Table of surface energy, mean nearest-neighbour distance, density of states near the Fermi level and work function for films with (110) faces

For 19 films with (110) faces I calculated the surface energy, mean nearest-neighbour distance, density of states near the Fermi level and work function with PBEsol, using VASP 6.6.1, and collected the results below.

| crystal | crystal structure | film | surface energy (J/m²) | mean nearest-neighbour distance (Å) | DOS within 0.2 eV of the Fermi level (states/eV per atom) | work function (eV) |
|---|---|---|---|---|---|---|
| SnPb(110) | Pmma | 11.8 Å | 0.1 | 3.0733 | 0.570 | 3.86 |
| NbSb2(110) | C2/m | 6.7 Å | 1.3 | 2.8129 | 0.561 | 4.69 |
| ScBi(110) | rock salt | 8.4 Å | 1.0 | 2.9285 | 0.403 | 4.06 |
| Al5NiAg2(110) | Pmm2 | 9.3 Å | 0.8 | 2.5714 | 0.337 | 4.27 |
| LiRh2As(110) | Heusler | 6.2 Å | 1.2 | 2.4764 | 0.432 | 3.89 |
| CdO(110) | rock salt | 5.0 Å | 1.4 | 2.2988 | 0.307 | 4.91 |
| NbC(110) | rock salt | 6.3 Å | 3.4 | 2.1135 | 0.409 | 4.05 |
| Co2Pd(110) | I4/mmm | 5.5 Å | 2.3 | 2.4077 | 1.116 | 4.92 |
| SrCd(110) | CsCl type | 14.0 Å | 0.6 | 3.3720 | 0.746 | 2.90 |
| BeOs2Si(110) | Heusler | 8.1 Å | 2.7 | 2.4464 | 0.733 | 5.07 |
| Mg2ZnPd(110) | P4/mmm | 6.8 Å | 1.1 | 2.7121 | 0.338 | 4.08 |
| CeS(110) | rock salt | 5.9 Å | 1.4 | 2.7402 | 3.390 | 2.51 |
| Al2CuIr(110) | Cmme | 6.4 Å | 1.8 | 2.5083 | 0.490 | 4.83 |
| TiIrSi2(110) | Pmc2_1 | 8.9 Å | 1.1 | 2.3961 | 0.460 | 4.74 |
| FeCo4(110) | I4/mmm | 6.9 Å | 2.9 | 2.4056 | 1.167 | 4.72 |
| LiInCuAu(110) | F-43m | 8.8 Å | 0.9 | 2.6539 | 0.385 | 3.80 |
| TiAlCoNi(110) | P4mm | 6.2 Å | 1.8 | 2.4251 | 0.706 | 4.47 |
| Ti2HgSn(110) | Pmmm | 9.7 Å | 1.2 | 2.8633 | 1.028 | 4.30 |
| AuSn(110) | CsCl type | 7.4 Å | 0.5 | 2.9662 | 0.462 | 4.48 |

The surface energy runs from 0.1 J/m² for SnPb(110) up to 3.4 J/m² for NbC(110). Mean nearest-neighbour distance and surface energy tend to move in opposite directions here. The crystals with a larger mean nearest-neighbour distance mostly show a lower surface energy. Al2CuIr(110) and TiIrSi2(110) go against this. Al2CuIr(110) has the larger mean nearest-neighbour distance of the two (2.5083 Å against 2.3961 Å), yet its surface energy is higher: 1.8 J/m² against 1.1 J/m². Mean surface energy: 2.3 J/m² for the 3 crystals that contain cobalt, 1.3 J/m² for all others. The mean nearest-neighbour distance hardly differs between LiRh2As(110) (2.4764 Å) and BeOs2Si(110) (2.4464 Å), yet the surface energy does: 1.2 J/m² against 2.7 J/m².